Using VASP and PBE, we calculated the volume per atom and density for 16 crystals of two elements, and the table shows the results. Mean atomic masses need no calculations of this kind, since the formula fixes them.

```
crystal    structure  volume per atom (Å³)  density (g/cm³)  mean atomic mass (u)
Cd3Te2         P-4m2                 41.28             4.77                 118.5
TaSi7          Fm-3m                 27.28             2.87                  47.2
CoBr4          Im-3m                 26.86             4.68                  75.7
Tl2Re         rutile                 26.58            12.39                 198.3
SnSe          P6/mmm                 25.60             6.41                  98.8
AgCl          P6/mmm                 22.63             5.26                  71.7
Co2Sn       P4_2/mmc                 20.45             6.40                  78.9
ZnS            I-4m2                 20.22             4.00                  48.7
Pt2Te         I4/mcm                 19.90            14.40                 172.6
HfIr2         P4/nmm                 17.35            17.96                 187.6
Ag7B           Im-3m                 16.90             9.41                  95.7
SnH3            R-3c                 15.54             3.25                  30.4
Ta5F2         P4/mmm                 15.48            14.45                 134.7
TaSi2    cubic Laves                 14.02             9.36                  79.0
HfO2          Pmn2_1                 11.25            10.36                  70.2
BeH2          rutile                  5.64             1.08                   3.7
```

HfIr2 has the highest density in the table, at 17.96 g/cm³, and BeH2 the lowest, at 1.08 g/cm³. The mean atomic mass generally follows the density. Crystals with a higher density mostly show a higher mean atomic mass, even if not all of them do.

The trend does not hold for HfO2 and Cd3Te2. With 10.36 g/cm³ against 4.77 g/cm³, HfO2 is the one whose density is higher, but its mean atomic mass is lower (70.2 u against 118.5 u). Why is Cd3Te2 less dense than HfO2 when its atoms are heavier? The larger volume per atom, 41.28 Å³ against 11.25 Å³, explains it. Density is simply mean atomic mass divided by volume per atom, and here the volume wins.